**Calculated densities of states near the Fermi level of crystals that contain antimony**

Listed are 9 crystals that contain antimony with their densities of states near the Fermi level, as calculated by PBEsol in FLEUR. All calculations were performed on structures relaxed with r2SCAN. The mean atomic mass follows directly from the formula of each crystal and is not a calculated result.

```
crystal     structure  DOS within 0.2 eV of the Fermi level (states/eV per atom)  mean atomic mass (u)
La3Sb2S         P-3m1                                                       0.39                115.39
Sn3Sb           I-42d                                                       0.50                119.47
PtSb        NiAs type                                                       0.46                158.42
InSb            I-4m2                                                       0.42                118.29
GaSb            I-4m2                                                       0.39                 95.74
PbSbS2       P6_3/mmc                                                       0.34                 98.27
AlSb            I-4m2                                                       0.39                 74.37
SnSbO4          I-4m2                                                       0.19                 50.74
AlIn4Sb4As       R-3m                                                       0.61                104.82
```

A general tendency is seen: as the density of states near the Fermi level becomes higher, the mean atomic mass mostly becomes higher too. One departure from this is found for AlSb compared with PbSbS2. The density of states near the Fermi level is higher for AlSb (0.39 states/eV per atom against 0.34 states/eV per atom), but the mean atomic mass is lower (74.37 u against 98.27 u). At the ends of the range of the density of states near the Fermi level stand AlIn4Sb4As (0.61 states/eV per atom) and SnSbO4 (0.19 states/eV per atom).